Band gaps of crystals that contain phosphorus

Using VASP 6.6.1 with LAK, the band gaps were calculated for 10 crystals that contain phosphorus. The table below shows what came out. The atomic positions and cell shapes come from an earlier relaxation with r2SCAN. Unlike the other columns, the mean atomic mass needs no calculation of this kind. We can work it out from the formula alone.

\begin{tabular}{lrrr}
\hline
crystal & structure & band gap (eV) & mean atomic mass (u) \\
\hline
GaIn3P4 & P3m1 & 1.159 & 67.3 \\
Al2In4P3N3 & P3m1 & 0.000 & 54.0 \\
Al5InP6 & P3m1 & 2.040 & 36.3 \\
Hf5P4C & I4/m & 0.000 & 102.8 \\
Ta3Nb5P8 & P3m1 & 0.000 & 78.4 \\
Al2PN & R3m & 0.338 & 24.7 \\
AlPO4 & C222\_1 & 5.998 & 20.3 \\
Ta3Nb3As5P & Cm & 0.000 & 102.3 \\
ZrPtP2Cl2 & P2/m & 0.000 & 69.9 \\
AlGaInP3 & P6\_3mc & 1.794 & 50.7 \\
\hline
\end{tabular}

Comparing any two crystals in the table, the one with the larger band gap will usually have the lower mean atomic mass. This is a general pattern rather than a rule without exceptions. We can see an exception when we compare AlGaInP3 with Al2PN. AlGaInP3 has the larger band gap (1.794 eV against 0.338 eV), and yet its mean atomic mass of 50.7 u is higher than the 24.7 u of Al2PN. It helps to compare groups. Among the 5 crystals that contain aluminium, the band gap averages 2.034 eV, whereas the remaining crystals average 0.232 eV.